## Overview of the distance to the site's neighbours and substitution energy of cadmium-doped crystals that contain hydrogen

The table below lists the distance to the site's neighbours and substitution energy of 6 cadmium-doped crystals that contain hydrogen, which I calculated with PBEsol in VASP.

| crystal | crystal structure | defect | mean distance to neighbours (Å) | substitution energy (eV) |
|---|---|---|---|---|
| MgH2O2 | – | Cd-doped, sheet, cell of 35 atoms | 2.2863 | 3.8 |
| LiH2N | I-4 | Cd-doped, cell of 32 atoms | 2.2985 | 3.2 |
| NaHO | Pbcm | Cd-doped, cell of 24 atoms | 2.6148 | 2.9 |
| CaNiH3 | cubic perovskite | Cd-doped, cell of 35 atoms | 2.5421 | 2.9 |
| NaZnH3 | cubic perovskite | Cd-doped, cell of 40 atoms | 2.6074 | 2.7 |
| Mg3H3N | Pm-3m | Cd-doped, cell of 28 atoms | 2.1785 | 2.2 |

In this set, the substitution energy is highest for Cd-doped MgH2O2 and lowest for Cd-doped Mg3H3N. In this table I see no clear relation between the substitution energy and the distance to the site's neighbours.